### Calculated Debye temperature and Young's modulus of crystals that contain cobalt

Calculated Debye temperature and Young's modulus for 15 crystals that contain cobalt. Method: MACE-MPA-0. Code: MACE.

| crystal | structure | elastic Debye temperature (K) | Young's modulus (GPa) |
|---|---|---|---|
| KGa9Co2 | P6/mmm | 280.5 | 75.9 |
| In4Co7Au | P2/m | 291.2 | 123.9 |
| AlCoAg | I4mm | 357.2 | 134.2 |
| TiFeCo2 | Heusler | 379.5 | 139.6 |
| AlCoMo2 | F-43m | 383.6 | 171.8 |
| NbGaCo2 | P4/mmm | 396.1 | 184.8 |
| ZrCoSi2Ge2 | R3m | 404.8 | 146.5 |
| Ti2CoPdSi4 | Pm | 408.2 | 126.6 |
| V7Co | I4/mmm | 408.6 | 149.7 |
| Al2CoPt | P2_1 | 415.9 | 217.2 |
| Ti2Co3Si4 | P-3m1 | 448.4 | 142.4 |
| CoNi2Cu | Pmm2 | 459.7 | 221.0 |
| Co3Ni2Ru | P3m1 | 474.9 | 255.8 |
| Mn3Ga2Co6Si | I4/mmm | 500.5 | 243.9 |
| Fe6CoNiB8 | C2 | 767.8 | 379.9 |

- Young's modulus runs from 75.9 GPa for KGa9Co2 up to 379.9 GPa for Fe6CoNiB8.
- Where the Young's modulus is higher, the Debye temperature is mostly higher as well.
- NbGaCo2 is an exception with respect to Ti2Co3Si4. Its Young's modulus is higher (184.8 GPa against 142.4 GPa), but its Debye temperature is lower (396.1 K against 448.4 K).
- Of these crystals, 3 contain nickel. Their Young's moduli average 285.6 GPa, against 154.7 GPa for the others.